For each of 9 point defects in crystals that contain titanium, the table gives distance to the site's neighbours and change in volume per atom. These are GFN1-xTB results obtained with tblite.

```
crystal  crystal structure                      defect  mean distance to neighbours (Å)  change in volume (%)
Ti2CN                 R-3m                      25% Pb                            2.584                10.047
Ti4CN3                Pmmm                    8.33% Cl                            2.325                 4.258
Ti5WC6                C2/m  Cl-doped, cell of 36 atoms                            2.362                 3.841
HfTi4N5               R-3m                        5% S                            2.356                 3.826
Ti2C                  R-3m   P-doped, cell of 36 atoms                            2.388                 2.817
TiN              rock salt                     12.5% O                            2.139                 1.002
Ti3CN2                Immm  Hf-doped, cell of 30 atoms                            2.179                 0.853
ScTi3N4               Cmmm                     6.25% C                            2.107                 0.581
Ti8C5                 R-3m   O-doped, cell of 52 atoms                            2.147                -0.066
```

Crystals with a larger distance to the site's neighbours mostly have a larger change in volume per atom as well. One exception: P-doped Ti2C, with distance to the site's neighbours 2.388 Å, has a change in volume per atom of 2.817 %, while Ti4CN3 with 8.33% Cl, with distance to the site's neighbours 2.325 Å, has 4.258 %. So P-doped Ti2C has the larger distance to the site's neighbours but its change in volume per atom is smaller. The distance to the site's neighbours of Ti2CN with 25% Pb, 2.584 Å, is the largest in the table. That of ScTi3N4 with 6.25% C, 2.107 Å, is the smallest.